What follows are the calculated density of states near the Fermi level, distance to the site's neighbours and change in volume per atom of 19 zirconium-doped crystals. The method was PBE, and the program was Quantum ESPRESSO 7.5.

```
crystal     crystal structure                                                                 defect  DOS within 0.4 eV of the Fermi level (states/eV per atom)  mean distance to neighbours (Å)  change in volume (%)
Sr5Ca3                 I4/mmm                                             Zr-doped, cell of 32 atoms                                                       1.38                           3.9470                  -2.5
Ta                        bcc                                             Zr-doped, cell of 32 atoms                                                       1.32                           2.9224                   0.6
Ti                        hcp                                             Zr-doped, cell of 36 atoms                                                       1.26                           2.9659                   1.0
ScAg                CsCl type                                             Zr-doped, cell of 32 atoms                                                       1.04                           2.9798                   0.1
ScHf3                P6_3/mmc                                             Zr-doped, cell of 24 atoms                                                       0.90                           3.1781                   0.0
TiFeSb           half-Heusler                                             Zr-doped, cell of 24 atoms                                                       0.85                           2.6442                   1.4
HfNi2Si2               I4/mmm                                             Zr-doped, cell of 25 atoms                                                       0.55                           2.9860                   0.3
Ti6Al16Ir7              Fm-3m                                             Zr-doped, cell of 29 atoms                                                       0.47                           3.0877                   0.8
WMoN2                P6_3/mmc                                             Zr-doped, cell of 32 atoms                                                       0.40                           2.2696                   1.0
HfWCN                    P3m1                                             Zr-doped, cell of 36 atoms                                                       0.39                           2.3460                   0.1
Hf3TiN4                 Pm-3m                                             Zr-doped, cell of 32 atoms                                                       0.36                           2.3058                   1.1
TaB2                   P6/mmm  Zr-doped, +0.75% biaxial strain in the (0001) plane, cell of 24 atoms                                                       0.31                           2.4713                   0.8
TiRu                CsCl type                                             Zr-doped, cell of 32 atoms                                                       0.30                           2.7264                   1.3
InCuSeS                  P3m1                                             Zr-doped, cell of 36 atoms                                                       0.28                           2.4961                   0.8
TaWSi4                   C2/m                                             Zr-doped, cell of 36 atoms                                                       0.26                           2.7208                   1.0
NbN                 NiAs type                                             Zr-doped, cell of 36 atoms                                                       0.24                           2.2586                   0.6
TiO                     P-62m                                             Zr-doped, cell of 36 atoms                                                       0.20                           2.1779                   1.7
HfC                 rock salt                                             Zr-doped, cell of 32 atoms                                                       0.14                           2.3389                   0.2
ScN                 rock salt                                             Zr-doped, cell of 32 atoms                                                       0.07                           2.2414                   0.3
```

As a rule, the distance to the site's neighbours is larger where the density of states near the Fermi level is higher. The tendency does not hold for Zr-doped WMoN2 and Zr-doped TaWSi4. Of the two, Zr-doped WMoN2 has the higher density of states near the Fermi level, at 0.40 states/eV per atom compared with 0.26 states/eV per atom. But its distance to the site's neighbours of 2.2696 Å is smaller than the 2.7208 Å of Zr-doped TaWSi4. Zr-doped Ta and Zr-doped Ti6Al16Ir7 likewise do not fit. The density of states near the Fermi level of Zr-doped Ta (1.32 states/eV per atom) is higher than that of Zr-doped Ti6Al16Ir7 (0.47 states/eV per atom). The distance to the site's neighbours of Zr-doped Ta (2.9224 Å) is nevertheless smaller than that of Zr-doped Ti6Al16Ir7 (3.0877 Å). At the top of the density of states near the Fermi level scale sits Zr-doped Sr5Ca3, with 1.38 states/eV per atom. At the bottom sits Zr-doped ScN, with 0.07 states/eV per atom.